# Table of band gap, surface energy and ionisation energy for films with (100) faces

This table holds calculated band gap, surface energy and ionisation energy for 7 films with (100) faces. The method is PBE, and the program is VASP 6.6.1.

```
crystal         crystal structure   film  band gap (eV)  surface energy (J/m²)  ionisation energy (eV)
In3Sb2As(100)                Imm2  4.6 Å           1.15                    0.3                     4.9
ZnSiN2(100)                Pna2_1  5.3 Å           2.15                    1.6                     5.5
Al3B2P5(100)                 Imm2  7.2 Å           0.96                    0.8                     5.5
Al3AsN2(100)                 Imm2  6.6 Å           1.78                    0.9                     5.3
YScO3(100)                   Pnma  8.6 Å           3.27                    1.2                     5.8
KMgAs(100)                 P4/nmm  9.2 Å           0.90                    0.5                     3.5
BaSn2PbO6(100)              I-42m  8.8 Å           1.03                    0.9                     5.7
```

Crystals with a higher surface energy mostly have a larger band gap too. Compare Al3B2P5(100) and In3Sb2As(100). The surface energy of Al3B2P5(100) is higher, 0.8 J/m² against 0.3 J/m², but its band gap is smaller: 0.96 eV against 1.15 eV. The band gap ranges from 0.90 eV for KMgAs(100) up to 3.27 eV for YScO3(100).